Calculated values of the volume per atom and density for 15 crystals of space group Cmmm are collected in the table. The calculations used PBEsol in ABINIT. One column is not a calculated result: the mean atomic mass, which is fixed by the formula.

| crystal | volume per atom (Å³) | density (g/cm³) | mean atomic mass (u) |
|---|---|---|---|
| HfSi | 16.998 | 10.090 | 103.3 |
| HfTiS2O2 | 15.132 | 5.898 | 53.7 |
| Zr4C3O | 12.522 | 6.911 | 52.1 |
| Mg7ZnSe8 | 20.021 | 4.496 | 54.2 |
| ZrTi3N4 | 9.960 | 6.061 | 36.4 |
| Y4TeSeO4 | 17.909 | 5.806 | 62.6 |
| MgZnO2 | 12.334 | 4.095 | 30.4 |
| Bi4TeSeO4 | 19.175 | 9.582 | 110.6 |
| SiGeO4 | 8.588 | 5.308 | 27.5 |
| TiSn3O8 | 11.704 | 6.290 | 44.3 |
| ScHfNi4Si4 | 13.372 | 7.085 | 57.1 |
| ZrHfCo4Si4 | 13.076 | 7.845 | 61.8 |
| TiTaAl6 | 15.623 | 5.191 | 48.8 |
| NbRe3 | 15.247 | 17.739 | 162.9 |
| LaTaO4 | 14.516 | 7.319 | 64.0 |

For the volume per atom, the extremes are Mg7ZnSe8 at 20.021 Å³ and SiGeO4 at 8.588 Å³. A larger volume per atom mostly goes with a higher mean atomic mass in this table. The tendency does not hold for Mg7ZnSe8 and NbRe3: Mg7ZnSe8 has the larger volume per atom, 20.021 Å³ against 15.247 Å³, but a lower mean atomic mass, 54.2 u against 162.9 u. The 3 crystals that contain selenium have a mean volume per atom of 19.035 Å³. For the others, the mean is 13.256 Å³. Although HfTiS2O2 and NbRe3 match closely in volume per atom, at 15.132 Å³ and 15.247 Å³, their mean atomic mass is clearly different, 53.7 u against 162.9 u.